This entry gives the calculated band gaps for 6 crystals of space group Pmn2_1, obtained with r2SCAN+rVV10 in the unnamed code. The geometries rest on a prior relaxation with r2SCAN, a different method from the one used for the values. The formula of each crystal fixes its mean atomic mass, so this column is not a calculated result.

| crystal | mean atomic mass (u) | band gap (eV) |
|---|---|---|
| AlHO2 | 15.0 | 6.8 |
| FeHO2 | 22.2 | 0.6 |
| MnHO2 | 22.0 | 0.3 |
| InNiPdSb | 100.4 | 0.0 |
| Ti2NiPtSi2 | 67.6 | 0.0 |
| GaNiPdAs | 77.4 | 0.0 |

Among the crystals that contain oxygen, 3 in number, the band gap averages 2.6 eV. Among the rest it averages 0.0 eV. The table shows a tendency for the band gap to be smaller when the mean atomic mass is higher. Compared with MnHO2, FeHO2 has a higher mean atomic mass (22.2 u against 22.0 u) and still a band gap that is larger (0.6 eV against 0.3 eV).

Calculations of this kind do not show whether all of these crystals can be made. Some of them exist only on paper.